The values of band gaps shown here for 10 crystals of space group P2_1 come from rSCAN calculations carried out in VASP. The structures used here were not relaxed with the same method. They had been relaxed with PBEsol first. The mean atomic mass is listed for reference. It was not computed. It is fixed by the formula.

```
crystal	mean atomic mass (u)	band gap (eV)
Ru2SiGe	75.71	0.21
HfWO4	71.05	0.00
Co2SiGe	54.65	0.00
Cr2AlAs	51.47	0.00
CrFeSi2	41.00	0.00
YNbO4	40.97	2.96
CaLiSnHO4	28.84	3.21
TiSiO4	23.32	4.54
CaLiGeHO4	23.08	4.55
CaLiSiHO4	17.51	5.63
```

The values CaLiSiHO4 5.63 eV, CaLiGeHO4 4.55 eV, CaLiSnHO4 3.21 eV form a clean series. Only one element changes, from group member to group member. The band gap goes down at every step. Now compare mean atomic mass and band gap. Crystals with a higher mean atomic mass mostly have a smaller band gap. This is a tendency, not a strict rule. Here is a case that breaks the rule. Ru2SiGe has a mean atomic mass of 75.71 u, Cr2AlAs one of 51.47 u. So the mean atomic mass is higher for Ru2SiGe. Its band gap is 0.21 eV, though, and that is larger than 0.00 eV for Cr2AlAs. Split the table in two. The 6 crystals that contain oxygen have a mean band gap of 3.48 eV. The others have a mean of 0.05 eV. Look at one pair: CrFeSi2 and YNbO4. The mean atomic mass hardly differs (41.00 u, 40.97 u). The band gap differs a good deal (0.00 eV, 2.96 eV). Not all of these crystals may be possible to make. Calculations of this kind do not show it, and some exist only on paper.